The table lists the elastic constant C13 and Debye temperature of 17 crystals that contain tantalum, calculated with PET-MAD-S 1.6 in UPET 0.3.1. The mean atomic mass in the table follows from the formula and is not a calculated result.

```json
[
  {"crystal": "TaNbTe8", "structure": "P422", "C13 (GPa)": 5, "mean atomic mass (u)": 129.47, "elastic Debye temperature (K)": 173.7},
  {"crystal": "Zr2TaC2N", "structure": "I4/mmm", "C13 (GPa)": 64, "mean atomic mass (u)": 66.90, "elastic Debye temperature (K)": 580.7},
  {"crystal": "Ta2Mo2Si7Ge", "structure": "P4mm", "C13 (GPa)": 65, "mean atomic mass (u)": 68.59, "elastic Debye temperature (K)": 595.0},
  {"crystal": "TaSi4Ge4C", "structure": "R3m", "C13 (GPa)": 69, "mean atomic mass (u)": 59.58, "elastic Debye temperature (K)": 318.9},
  {"crystal": "HfTaC2", "structure": "P4/mmm", "C13 (GPa)": 76, "mean atomic mass (u)": 95.87, "elastic Debye temperature (K)": 495.9},
  {"crystal": "Ta4NbN5", "structure": "P-6m2", "C13 (GPa)": 86, "mean atomic mass (u)": 88.67, "elastic Debye temperature (K)": 597.0},
  {"crystal": "Zr2TaNbN4", "structure": "P-6m2", "C13 (GPa)": 96, "mean atomic mass (u)": 64.04, "elastic Debye temperature (K)": 638.5},
  {"crystal": "TaNbB2", "structure": "P4/mmm", "C13 (GPa)": 99, "mean atomic mass (u)": 73.87, "elastic Debye temperature (K)": 547.1},
  {"crystal": "TaVC2", "structure": "P-6", "C13 (GPa)": 108, "mean atomic mass (u)": 63.98, "elastic Debye temperature (K)": 527.3},
  {"crystal": "Ta3Al3C5", "structure": "P6_3/mmc", "C13 (GPa)": 118, "mean atomic mass (u)": 62.17, "elastic Debye temperature (K)": 575.9},
  {"crystal": "Ta2WCN2", "structure": "P3m1", "C13 (GPa)": 121, "mean atomic mass (u)": 97.63, "elastic Debye temperature (K)": 551.1},
  {"crystal": "Ta3V7C6", "structure": "P-62m", "C13 (GPa)": 122, "mean atomic mass (u)": 60.72, "elastic Debye temperature (K)": 547.2},
  {"crystal": "TaVC", "structure": "P3m1", "C13 (GPa)": 128, "mean atomic mass (u)": 81.30, "elastic Debye temperature (K)": 470.8},
  {"crystal": "TaPtMo2", "structure": "P4_2/mmc", "C13 (GPa)": 134, "mean atomic mass (u)": 141.98, "elastic Debye temperature (K)": 303.9},
  {"crystal": "Ti2Ta2VC5", "structure": "R-3m", "C13 (GPa)": 156, "mean atomic mass (u)": 56.86, "elastic Debye temperature (K)": 631.5},
  {"crystal": "Ta2NbW2C5", "structure": "R-3m", "C13 (GPa)": 210, "mean atomic mass (u)": 88.25, "elastic Debye temperature (K)": 487.2},
  {"crystal": "TaNbRu6", "structure": "P4/mmm", "C13 (GPa)": 216, "mean atomic mass (u)": 110.03, "elastic Debye temperature (K)": 358.3}
]
```

TaNbRu6 has the highest elastic constant C13 in the table, at 216 GPa, and TaNbTe8 the lowest, at 5 GPa. The Debye temperature does not follow the elastic constant C13 in any clear way here.